**A survey of density, mean nearest-neighbour distance, minimum direct gap and formation energy in crystals of four elements**

The table below lists the calculated density, mean nearest-neighbour distance, minimum direct gap and formation energy of 6 crystals of four elements, obtained with r2SCAN in VASP 6.6.1.

| crystal | density (g/cm³) | mean nearest-neighbour distance (Å) | minimum direct gap (eV) | formation energy (eV/atom) |
|---|---|---|---|---|
| Mg4HfTiO8 (P222_1) | 4.81 | 1.975 | 4.11 | -3.29 |
| Cs2SiCl2F4 (I4/mmm) | 3.62 | 2.177 | 6.21 | -2.88 |
| ZrHf2Pb3O9 (Cm) | 9.33 | 2.111 | 3.51 | -2.83 |
| AlTlCdTe4 (I-4) | 5.82 | 2.705 | 0.89 | -0.43 |
| Ag2PtI3Br (Amm2) | 6.64 | 2.687 | 0.83 | -0.28 |
| InCu2BTe4 (I-4) | 6.12 | 2.445 | 1.09 | -0.10 |

The largest mean nearest-neighbour distance in the table belongs to AlTlCdTe4 (2.705 Å), and the smallest to Mg4HfTiO8 (1.975 Å). There is a general trend for the minimum direct gap to be smaller where the mean nearest-neighbour distance is larger. Not every crystal follows this pattern. Compare Cs2SiCl2F4 and Mg4HfTiO8, whose mean nearest-neighbour distance values are 2.177 Å and 1.975 Å, respectively. Although the mean nearest-neighbour distance of Cs2SiCl2F4 is larger, its minimum direct gap (6.21 eV) is larger than that of Mg4HfTiO8 (4.11 eV).